Calculations with PET-OMat-S in UPET yield the transverse speed of sound, lattice parameter a, shear modulus and formation energy of 14 crystals with the half-Heusler structure, which the table collects.

```
crystal  transverse speed of sound (km/s)  a (Å)  shear modulus (GPa)  formation energy (eV/atom)
ZrPtGe                                2.4  6.204                   57                       -1.01
HfNiSn                                2.7  6.103                   78                       -0.63
NiCuPt                                0.6  5.620                    4                        0.37
ZrCoAs                                3.3  5.836                   83                       -0.88
MnPtAs                                1.7  6.010                   28                       -0.29
MgAgSn                                1.6  6.557                   16                       -0.17
MnCoAs                                2.6  5.516                   52                       -0.22
NbFeP                                 3.8  5.574                  101                       -0.67
ZrNiGe                                3.3  5.878                   77                       -0.77
TmNiAs                                2.6  6.034                   64                       -0.95
NaZnP                                 2.2  6.144                   16                       -0.27
LaNiSb                                2.3  6.618                   38                       -0.85
TiCoAs                                3.4  5.608                   81                       -0.84
NiCuSi                                1.4  5.430                   13                       -0.09
```

The formation energy and the shear modulus mostly move in opposite directions: crystals with a higher formation energy usually show a lower shear modulus. NbFeP and ZrPtGe depart from this pattern. The formation energy is higher for NbFeP (-0.67 eV/atom) than for ZrPtGe (-1.01 eV/atom), yet the shear modulus of NbFeP, at 101 GPa, is higher than the 57 GPa found for ZrPtGe. The tendency also fails for HfNiSn and LaNiSb. Of the two, HfNiSn has the higher formation energy, at -0.63 eV/atom against -0.85 eV/atom, while its shear modulus (78 GPa) is higher than that of LaNiSb (38 GPa). Of the crystals in the table, NiCuPt has the highest formation energy, 0.37 eV/atom, and ZrPtGe the lowest formation energy, -1.01 eV/atom. A mean formation energy of -0.89 eV/atom is found for the 3 crystals that contain zirconium, compared with -0.42 eV/atom for the rest.